### Calculated ionisation energy and band gap of sheets that contain oxygen

Calculations with PBE+D3 in CP2K 2026.2 supplied the ionisation energy and band gap of the 6 sheets that contain oxygen shown in the table. The geometries used here come from an earlier relaxation with PBE+D3(BJ).

```
crystal           form  ionisation energy (eV)  band gap (eV)
SnO           4 layers                    4.18          0.239
BiIO          3 layers                    6.28          1.617
ZnSn2O3   single layer                    5.15          2.325
Hg2GeO4   single layer                    6.84          2.458
InClO         2 layers                    7.73          2.502
CdBiClO2  single layer                    6.86          3.165
```

- In most pairs of crystals, the one whose ionisation energy is higher also has the larger band gap.
- BiIO has a higher ionisation energy than ZnSn2O3 (6.28 eV against 5.15 eV), yet its band gap is smaller, at 1.617 eV against 2.325 eV.
- Among the crystals listed, InClO has the highest ionisation energy, at 7.73 eV, and SnO the lowest ionisation energy, at 4.18 eV.